What follows are calculated densities of states near the Fermi level for 12 crystals of space group I4mm. I did the calculations in GPAW 26.7.0 at the LDA level. Before these calculations I had relaxed the crystal structures with PBEsol. The mean atomic mass is not something I calculated. It follows directly from the formula.

\begin{tabular}{lrr}
\hline
crystal & mean atomic mass (u) & DOS within 0.2 eV of the Fermi level (states/eV per atom) \\
\hline
NbSnPb2O6 & 72.2 & 0.473 \\
ScIrSi3 & 64.3 & 0.317 \\
TaVSe5 & 89.5 & 0.667 \\
TaNbSe5 & 95.5 & 0.535 \\
Al4CoNiPt2 & 77.0 & 0.504 \\
TaSbS5 & 66.1 & 0.430 \\
SnP & 74.8 & 0.252 \\
WMoO5 & 51.4 & 0.403 \\
MoSiGe & 65.6 & 0.136 \\
YNbPd & 96.1 & 0.901 \\
NaIrSi3 & 59.9 & 0.362 \\
TaSbSe5 & 99.7 & 0.445 \\
\hline
\end{tabular}

The density of states near the Fermi level ranges from 0.136 states/eV per atom for MoSiGe up to 0.901 states/eV per atom for YNbPd. As far as I can see, density of states near the Fermi level and mean atomic mass tend to rise together here. Compare TaVSe5 with TaSbSe5. The density of states near the Fermi level of TaVSe5 is 0.667 states/eV per atom, that of TaSbSe5 0.445 states/eV per atom, but the mean atomic mass of TaVSe5, 89.5 u, is lower than that of TaSbSe5, 99.7 u. The 3 crystals that contain niobium have a mean density of states near the Fermi level of 0.636 states/eV per atom. For the others it is 0.391 states/eV per atom.